I used VASP 6.6.1 with PBEsol to calculate the maximum atomic spin moment and mean nearest-neighbour distance for 17 crystals that contain iron. The table gives the values I obtained. I added the mean atomic mass for comparison. It is taken from the formula and is not an output of the calculations.

| crystal | max. spin moment of an atom (μB) | mean nearest-neighbour distance (Å) | mean atomic mass (u) |
|---|---|---|---|
| FeAsO3 (R3m) | 3.96 | 1.8446 | 36 |
| MgFeO3 (R-3) | 1.69 | 1.8975 | 26 |
| NbFeO4 (P2/c) | 3.96 | 1.9118 | 35 |
| LaFe3O6 (P3m1) | 3.96 | 1.9992 | 40 |
| Fe2SnPbO6 (R3) | 3.68 | 2.0059 | 53 |
| LaFeO3 (Pnma) | 2.56 | 2.0309 | 49 |
| ZnCr4FeS8 (F-43m) | 3.05 | 2.3114 | 42 |
| FeCoGe2 (P2_1) | 0.86 | 2.3510 | 65 |
| MnFeCo3Ni3 (P4mm) | 2.63 | 2.4437 | 58 |
| FeAuSe2 (Amm2) | 2.93 | 2.4501 | 103 |
| FeCo2Pd (P2_1/m) | 2.60 | 2.4573 | 70 |
| FeNi6Pd (P4/mmm) | 2.78 | 2.4602 | 64 |
| Fe8CoNi3 (P-3m1) | 2.40 | 2.4655 | 57 |
| Fe3NiPtRu (P4mm) | 2.73 | 2.4719 | 87 |
| TlFeCo2 (Heusler) | 2.83 | 2.5782 | 95 |
| FeCoCuPb (F-43m) | 2.81 | 2.6315 | 96 |
| FePd3 (Cu3Au type) | 3.25 | 2.7049 | 94 |

At the top of the range for mean nearest-neighbour distance is FePd3 with 2.7049 Å, and at the bottom is FeAsO3 with 1.8446 Å. Crystals with a larger mean nearest-neighbour distance mostly have a higher mean atomic mass as well, though this is a tendency and not a strict rule. I noticed at least one case that does not fit. With 2.4719 Å, the mean nearest-neighbour distance of Fe3NiPtRu is larger than the 2.4501 Å of FeAuSe2, but the mean atomic mass of Fe3NiPtRu is lower, at 87 u against 103 u. I found that FeAuSe2 and FeCo2Pd are very close in mean nearest-neighbour distance, with 2.4501 Å and 2.4573 Å, while the mean atomic mass is 103 u for the first and 70 u for the second. I should point out that these calculations cannot tell whether every one of these crystals can be made. Some of them exist only on paper.